# Crystals of space group P3m1: mean nearest-neighbour distance and density

We calculated the mean nearest-neighbour distance and density of 20 crystals of space group P3m1 with PBE+D3(BJ), using CP2K, and collect the values below. No calculation was needed for the mean atomic mass, which follows from the formula.

\begin{tabular}{lrrr}
\hline
crystal & mean nearest-neighbour distance (Å) & mean atomic mass (u) & density (g/cm³) \\
\hline
Al2PN & 2.040 & 24.7 & 2.76 \\
Al3InN4 & 1.913 & 31.5 & 4.47 \\
GaAlP2 & 2.361 & 39.7 & 3.24 \\
Cu2SeS & 2.299 & 59.5 & 5.54 \\
CdCuS2 & 2.354 & 60.0 & 4.77 \\
GaInP2 & 2.432 & 61.6 & 4.44 \\
GaAlAs2 & 2.460 & 61.6 & 4.45 \\
LiBTe2 & 2.322 & 68.2 & 5.02 \\
Ga4Se3S & 2.440 & 68.5 & 4.75 \\
In3AsPN & 2.389 & 77.4 & 5.52 \\
Li2CuHgSb2 & 2.705 & 86.9 & 7.06 \\
InBSb2 & 2.441 & 92.3 & 5.96 \\
GaHgSeS & 2.501 & 95.3 & 5.94 \\
SiSn3 & 2.692 & 96.1 & 5.07 \\
Ga2InSb3 & 2.697 & 103.3 & 5.48 \\
Sb2Te2S & 2.937 & 106.2 & 6.12 \\
ZnHgTeS & 2.529 & 106.4 & 6.57 \\
Cd2TeSe & 2.702 & 107.8 & 5.62 \\
CdHgTeSe & 2.712 & 129.9 & 6.65 \\
ZnHgBiI & 2.799 & 150.5 & 6.92 \\
\hline
\end{tabular}

The mean nearest-neighbour distance spans from 1.913 Å for Al3InN4 to 2.937 Å for Sb2Te2S. The mean atomic mass and the mean nearest-neighbour distance tend to move together. Where the mean atomic mass is higher, the mean nearest-neighbour distance is mostly larger too. Compare ZnHgTeS and Li2CuHgSb2: the mean atomic mass is 106.4 u for ZnHgTeS and 86.9 u for Li2CuHgSb2, while the mean nearest-neighbour distance is 2.529 Å and 2.705 Å. Against the tendency, the mean nearest-neighbour distance of ZnHgTeS is smaller.